Unnamed-code calculations at the rVV10 level provide the distance to the site's neighbours and change in volume per atom listed here for 10 tungsten-doped crystals.

| crystal | crystal structure | defect | mean distance to neighbours (Å) | change in volume (%) |
|---|---|---|---|---|
| InSe | P6_3/mmc | W-doped, cell of 32 atoms | 2.66 | -3.178 |
| GeBi2Te4 | R-3m | W-doped, cell of 28 atoms | 2.87 | -1.775 |
| NbS3 | P-1 | W-doped, cell of 32 atoms | 2.56 | -1.548 |
| GeSb2Te4 | R3m | W-doped, cell of 28 atoms | 2.85 | -1.370 |
| Sb2S3 | Pnma | W-doped, cell of 40 atoms | 2.46 | -0.771 |
| TiNb2PtS8 | P3m1 | W-doped, cell of 48 atoms | 2.48 | -0.347 |
| TaMo4Se10 | P1 | W-doped, cell of 30 atoms | 2.57 | -0.050 |
| TiMo3S8 | P-6m2 | W-doped, cell of 48 atoms | 2.44 | 0.039 |
| NbMoTe4 | P-6m2 | W-doped, cell of 24 atoms | 2.78 | 0.064 |
| Mo4Te5Se3 | Pm | W-doped, cell of 24 atoms | 2.80 | 0.266 |

Change in volume per atom shows no clear dependence on distance to the site's neighbours here. W-doped NbS3 and W-doped TaMo4Se10 have nearly the same distance to the site's neighbours (2.56 Å and 2.57 Å) but clearly different change in volume per atom, -1.548 % against -0.050 %. Of the crystals in the table, 4 contain tellurium. Their mean distance to the site's neighbours is 2.83 Å, while the remaining ones average 2.53 Å. With 2.87 Å, W-doped GeBi2Te4 has the largest distance to the site's neighbours listed, while W-doped TiMo3S8 has the smallest at 2.44 Å.